Using Quantum ESPRESSO 7.5 with PBEsol, I calculated the Debye temperature, shear modulus and mean nearest-neighbour distance of 9 crystals that contain lithium, and these are the values.

| crystal | structure | elastic Debye temperature (K) | shear modulus (GPa) | mean nearest-neighbour distance (Å) |
|---|---|---|---|---|
| CsLiO | Cmcm | 129.65 | 4.4 | 2.129 |
| LiNbO3 | Cmcm | 297.89 | 16.0 | 1.897 |
| LiPF6 | R-3 | 362.39 | 17.3 | 1.679 |
| K2Li2SeS | Imma | 309.55 | 17.6 | 2.757 |
| LiAgSe | half-Heusler | 231.06 | 19.1 | 2.657 |
| KLiS | P4/nmm | 366.21 | 19.3 | 2.720 |
| NaLiH2 | P4/mmm | 698.60 | 27.1 | 2.227 |
| LiRuN | P6_3mc | 364.84 | 34.7 | 2.055 |
| Li4SiGeO6 | Cm | 588.35 | 45.4 | 1.756 |

Crystals with a higher shear modulus mostly have a higher Debye temperature as well. This does not hold for LiAgSe and LiPF6. With 19.1 GPa against 17.3 GPa, LiAgSe has the higher shear modulus, yet its Debye temperature is lower: 231.06 K against 362.39 K. NaLiH2 has the highest Debye temperature in the table (698.60 K), and CsLiO has the lowest Debye temperature (129.65 K).